### Lattice parameter c and product of resistivity and mean free path of crystals of space group R-3m that contain carbon

Below are lattice parameter c and product of resistivity and mean free path of 9 crystals of space group R-3m that contain carbon. All values were calculated in VASP 6.6.1 with PBEsol.

| crystal | c (Å) | resistivity × mean free path (×10⁻¹⁶ Ω m²) |
|---|---|---|
| ZrAlC2 | 14.878 | 7.88 |
| TiVC2 | 14.588 | 10.58 |
| Nb2AlC | 20.980 | 12.55 |
| NbAlC2 | 14.863 | 15.67 |
| Hf2GaC | 20.735 | 16.51 |
| Ti2AlC | 20.548 | 17.42 |
| Hf2AlC | 21.438 | 18.48 |
| Hf2InC | 22.010 | 19.86 |
| La2CCl | 21.595 | 20.49 |

La2CCl has the largest product of resistivity and mean free path (20.49 ×10⁻¹⁶ Ω m²), ZrAlC2 the smallest product of resistivity and mean free path (7.88 ×10⁻¹⁶ Ω m²). On the whole, the product of resistivity and mean free path is larger where the lattice parameter c is larger. Compared with Ti2AlC, Nb2AlC has the larger lattice parameter c (20.980 Å against 20.548 Å), yet its product of resistivity and mean free path of 12.55 ×10⁻¹⁶ Ω m² is smaller than the 17.42 ×10⁻¹⁶ Ω m² of Ti2AlC. With only one element changing down its group, the product of resistivity and mean free path goes up and down: Hf2AlC 18.48 ×10⁻¹⁶ Ω m², Hf2GaC 16.51 ×10⁻¹⁶ Ω m², Hf2InC 19.86 ×10⁻¹⁶ Ω m². Although ZrAlC2 and NbAlC2 have almost equal lattice parameter c (14.878 Å, 14.863 Å), the product of resistivity and mean free path is 7.88 ×10⁻¹⁶ Ω m² for ZrAlC2 and 15.67 ×10⁻¹⁶ Ω m² for NbAlC2.